Crystals of space group P2 compared by band gaps

The table lists band gaps for 12 crystals of space group P2, calculated with LDA in GPAW 26.7.0. Before the property calculations, each structure was relaxed with PBEsol. The mean atomic mass is given by the formula rather than calculated.

| crystal | mean atomic mass (u) | band gap (eV) |
|---|---|---|
| AgAuSn6Bi2 | 143.5 | 0.00 |
| HfTi2VO8 | 37.8 | 0.00 |
| GaInSbAs | 95.3 | 0.00 |
| Zn2TeSe | 84.3 | 0.39 |
| Na6BiSbO8 | 37.3 | 1.33 |
| SnSiO4 | 35.1 | 2.53 |
| MgZnW2O8 | 48.8 | 3.03 |
| HfTi2SnO8 | 43.4 | 3.07 |
| ScTaNbAlO8 | 39.5 | 3.27 |
| HfSiSnO6 | 46.8 | 3.31 |
| Sc2TaNbO8 | 41.0 | 3.70 |
| HfSiO4 | 45.1 | 4.56 |

Crystals that contain oxygen (9 in the table) average 2.76 eV in band gap, while the others average 0.13 eV. No consistent trend links band gap and mean atomic mass in these data.